The table lists the ionisation energy, band gap and electron affinity of 12 single layers. All values were calculated with PBE in VASP. The structures used here had first been relaxed with PBE+D3(BJ).

| crystal | ionisation energy (eV) | band gap (eV) | electron affinity (eV) |
|---|---|---|---|
| Hg6Si2O7 | 5.65 | 2.188 | 3.459 |
| ZnCdCl4 | 7.84 | 4.098 | 3.740 |
| Ga3Se2S | 5.95 | 2.151 | 3.803 |
| CdI2 | 6.27 | 2.437 | 3.838 |
| NbS2Cl2 | 5.61 | 1.637 | 3.974 |
| As2Se3 | 5.11 | 0.770 | 4.335 |
| PtSnSe4 | 5.89 | 1.423 | 4.468 |
| TiPtSnSe6 | 5.30 | 0.470 | 4.835 |
| ZrHfSe4 | 5.48 | 0.391 | 5.092 |
| Sn3Se2S4 | 6.14 | 0.969 | 5.169 |
| ZrS2 | 6.38 | 1.089 | 5.292 |
| V2WMoO10 | 5.75 | 0.293 | 5.462 |

In most pairs of crystals, the one with the larger band gap had the smaller electron affinity. ZrS2 and TiPtSnSe6 did not fit this. The band gap of ZrS2 was larger (1.089 eV against 0.470 eV), but its electron affinity, 5.292 eV, was larger than the 4.835 eV of TiPtSnSe6.